For 17 crystals that contain tungsten we tabulate the mean nearest-neighbour distance and formation energy. These are computed results, obtained with SOGGA using VASP. The mean atomic mass is simply read off from the formula of each crystal, not obtained from the calculations.

```
crystal	structure	mean atomic mass (u)	mean nearest-neighbour distance (Å)	formation energy (eV/atom)
WSi3O8	Immm	33.0	1.802	-2.382
W2S5O	I4/mmm	68.0	2.164	-0.305
AlWS4	Cmmm	56.5	2.339	-0.565
Rh2WMo	P4/mmm	121.4	2.714	-0.195
BaWMoO6	P312	57.0	2.027	-2.275
W3SiO8	Immm	59.0	1.855	-2.054
Pt3Ru3W2	P-6m2	157.0	2.695	-0.198
Pt2WMo	P4/mmm	167.5	2.700	-0.247
AlWSeS3	Amm2	64.3	2.338	-0.480
AlWSe2S2	Cmmm	72.1	2.379	-0.439
Ir3Ru3W2	P-6m2	155.9	2.680	-0.283
Nb3W	Fm-3m	115.6	2.794	-0.033
WSiO4	I4_1md	46.0	1.792	-2.158
BaW2O6	P-31m	66.8	2.047	-2.243
Pd5Pt3W4	C2	154.4	2.698	-0.240
AlWSe3S	Amm2	80.0	2.384	-0.361
AlWSe4	Cmmm	87.8	2.468	-0.264
```

There is a tendency, rather than a strict rule, for a higher formation energy to accompany a larger mean nearest-neighbour distance. One case running against this is W2S5O, whose formation energy (-0.305 eV/atom) exceeds that of AlWS4 (-0.565 eV/atom) while its mean nearest-neighbour distance (2.164 Å) is smaller than that of AlWS4 (2.339 Å). The largest mean nearest-neighbour distance in the table belongs to Nb3W, at 2.794 Å, and the smallest to WSiO4, at 1.792 Å.